## Calculated ionisation energy, minimum direct gap and electron affinity for sheets that contain chlorine

For this part of the report, 6 sheets that contain chlorine were calculated with PBEsol+D3(BJ) in GPAW 26.7.0, and their ionisation energy, minimum direct gap and electron affinity are given in the table.

```
crystal          form  ionisation energy (eV)  minimum direct gap (eV)  electron affinity (eV)
CdCl2    single layer                    7.85                    4.021                   3.825
BiCl3    single layer                    7.61                    3.409                   4.247
BeCl2        4 layers                    7.49                    6.152                   1.765
Ga2NCl   single layer                    5.76                    2.295                   3.464
In2NCl   single layer                    5.58                    1.181                   4.396
Al2NCl   single layer                    5.36                    2.533                   2.960
```

- Of all the crystals in the table, BeCl2 had the largest minimum direct gap (6.152 eV), and In2NCl had the smallest minimum direct gap (1.181 eV).
- Crystals with a larger minimum direct gap tended to have a higher ionisation energy as well.
- This did not hold for BeCl2 and CdCl2. The minimum direct gap of BeCl2 was larger, 6.152 eV against 4.021 eV, yet its ionisation energy was lower, 7.49 eV against 7.85 eV.
- The 3 crystals that contain nitrogen had a mean minimum direct gap of 2.003 eV, while the mean for the remaining crystals was 4.527 eV.